Below are 14 crystals that contain titanium with their mean nearest-neighbour distance and minimum direct gap, calculated with MS2 using VASP.

| crystal | structure | mean nearest-neighbour distance (Å) | minimum direct gap (eV) |
|---|---|---|---|
| BaTiSe3 | P3m1 | 2.716 | 0.9 |
| Mg4HfTiSe8 | P222_1 | 2.571 | 1.0 |
| Mg4HfTiS8 | P222_1 | 2.443 | 1.4 |
| BaTiO3 | cubic perovskite | 2.162 | 2.3 |
| Sr2ZrTiO6 | P4/mmm | 2.152 | 2.8 |
| BaTiO3 | Amm2 | 2.147 | 2.3 |
| PbTiO3 | cubic perovskite | 2.123 | 1.9 |
| Sr2HfTiO6 | C2/m | 2.096 | 3.0 |
| Sr2TiPbO6 | Amm2 | 2.091 | 1.8 |
| HfTiO4 | P-42_1m | 1.981 | 2.8 |
| Mg4HfTiO8 | P222_1 | 1.977 | 4.0 |
| Mg2TiO4 | spinel | 1.916 | 4.8 |
| TiGeO3 | P4mm | 1.915 | 2.9 |
| TiO2 | P6_222 | 1.822 | 3.8 |

BaTiSe3 has the largest mean nearest-neighbour distance in the table, at 2.716 Å. TiO2 has the smallest mean nearest-neighbour distance, at 1.822 Å. Where the minimum direct gap is larger, the mean nearest-neighbour distance is usually smaller. The tendency does not hold for Sr2ZrTiO6 and Sr2TiPbO6. With 2.8 eV, Sr2ZrTiO6 has a larger minimum direct gap than Sr2TiPbO6 (1.8 eV), while its mean nearest-neighbour distance, 2.152 Å, is larger than that of Sr2TiPbO6 (2.091 Å). Swapping one element for the next one down its group raises the mean nearest-neighbour distance each time: Mg4HfTiO8 1.977 Å, Mg4HfTiS8 2.443 Å, Mg4HfTiSe8 2.571 Å.